The following table contains calculated electron affinity, ionisation energy and minimum direct gap for 9 films with (11-20) faces. The calculations used HSE06@PBE as implemented in GPAW 26.7.0. Structural relaxation preceded these calculations and was performed with PBEsol.

| crystal | crystal structure | film | electron affinity (eV) | ionisation energy (eV) | minimum direct gap (eV) |
|---|---|---|---|---|---|
| MgZn2CdS4(11-20) | P3m1 | 7.8 Å | 3.357 | 6.874 | 3.52 |
| LiYS2(11-20) | R-3m | 3.9 Å | 2.155 | 6.341 | 4.28 |
| CaCdF4(11-20) | R-3m | 7.6 Å | 2.557 | 8.693 | 6.40 |
| InAlN2(11-20) | P3m1 | 5.0 Å | 4.175 | 5.968 | 1.79 |
| MgCdSe2(11-20) | P3m1 | 8.5 Å | 3.709 | 6.597 | 2.89 |
| Al2SbAs(11-20) | P3m1 | 4.2 Å | 3.487 | 5.821 | 2.42 |
| AlInO3(11-20) | R3m | 9.7 Å | 3.997 | 6.953 | 3.02 |
| Si2Sn(11-20) | P3m1 | 6.2 Å, H-capped | 3.067 | 5.129 | 2.06 |
| LiInAsCl(11-20) | R3m | 4.2 Å | 2.951 | 5.866 | 2.96 |

The ionisation energy ranges from 5.129 eV for Si2Sn(11-20) to 8.693 eV for CaCdF4(11-20). The minimum direct gap and the ionisation energy tend to increase together across the table. Contrary to this tendency, the ionisation energy of LiYS2(11-20) (6.341 eV) is lower than that of AlInO3(11-20) (6.953 eV), even though the minimum direct gap of LiYS2(11-20) (4.28 eV) is larger than that of AlInO3(11-20) (3.02 eV). Averaged over the 3 crystals that contain cadmium, the ionisation energy is 7.388 eV. Over the other crystals it is 6.013 eV.